We calculated the electron affinity, ionisation energy and band gap of 7 films with (001) faces with r2SCAN in the unnamed code. The results are collected in the table below.

| crystal | crystal structure | film | electron affinity (eV) | ionisation energy (eV) | band gap (eV) |
|---|---|---|---|---|---|
| HfO2(001) | P2_1/c | 10.5 Å | 2.76 | 7.48 | 4.7 |
| Al2O3(001) | C2/m | 22.0 Å | 3.14 | 6.85 | 3.7 |
| InCl(001) | Cmcm | 20.3 Å | 3.23 | 4.99 | 1.8 |
| Si(001) | diamond | 4.1 Å, H-capped | 3.34 | 5.86 | 2.5 |
| ZnSb(001) | Pbca | 4.0 Å | 3.58 | 4.61 | 1.0 |
| SiO2(001) | P4_12_12 | 10.6 Å | 3.94 | 8.36 | 4.4 |
| TiO2(001) | I4_1/amd | 7.2 Å | 4.56 | 6.48 | 1.9 |

Crystals with a higher ionisation energy mostly have a larger band gap as well. This is a tendency, not a strict rule. The tendency does not hold for SiO2(001) and HfO2(001). For SiO2(001), the ionisation energy is 8.36 eV and the band gap is 4.4 eV. For HfO2(001), they are 7.48 eV and 4.7 eV. So SiO2(001) has the higher ionisation energy but the smaller band gap. For the 4 crystals that contain oxygen, the mean band gap is 3.7 eV, compared with 1.8 eV for the others.